### Table of Young's modulus, elastic constant C11 and minimum optical phonon frequency, crystals that contain cobalt

The following table contains the Young's modulus, elastic constant C11 and minimum optical phonon frequency of 14 crystals that contain cobalt. All values are calculated, using PBE in SIESTA 5.4.2.

| crystal | structure | Young's modulus (GPa) | C11 (GPa) | min. optical phonon at Γ (cm⁻¹) |
|---|---|---|---|---|
| CdCoO2 | P-4m2 | 42 | 165.91 | 87.55 |
| ZnAlCo | half-Heusler | 78 | 163.35 | 225.10 |
| Al3Co | P4/mmm | 92 | 218.02 | 97.79 |
| In3CoCu | P3m1 | 108 | 134.03 | 98.23 |
| Al3Co | Cu3Au type | 160 | 205.43 | 158.40 |
| NbCoPb | half-Heusler | 160 | 266.49 | 175.32 |
| CoSi2 | fluorite | 175 | 235.71 | 331.07 |
| NbAlCoRu | P4mm | 203 | 268.71 | 159.54 |
| Co3PtSi4 | R3 | 217 | 321.61 | 114.60 |
| Co2P | antifluorite | 273 | 422.98 | 294.52 |
| NbCoRu2 | P4/mmm | 312 | 357.49 | 133.12 |
| TaCo2Ru | P4/mmm | 326 | 362.56 | 131.57 |
| TaCo2Rh | P4/mmm | 349 | 385.75 | 131.46 |
| CoRu2W | P4/mmm | 415 | 456.51 | 121.37 |

The Young's modulus ranges from 42 GPa for CdCoO2 to 415 GPa for CoRu2W. Crystals with a higher elastic constant C11 tend to have a higher Young's modulus as well. CdCoO2 and In3CoCu run against this tendency. CdCoO2 has the higher elastic constant C11 of the two (165.91 GPa against 134.03 GPa), yet its Young's modulus is lower (42 GPa against 108 GPa). Of the crystals in the table, 4 contain ruthenium. Their mean Young's modulus is 314 GPa, while that of the other crystals is 165 GPa.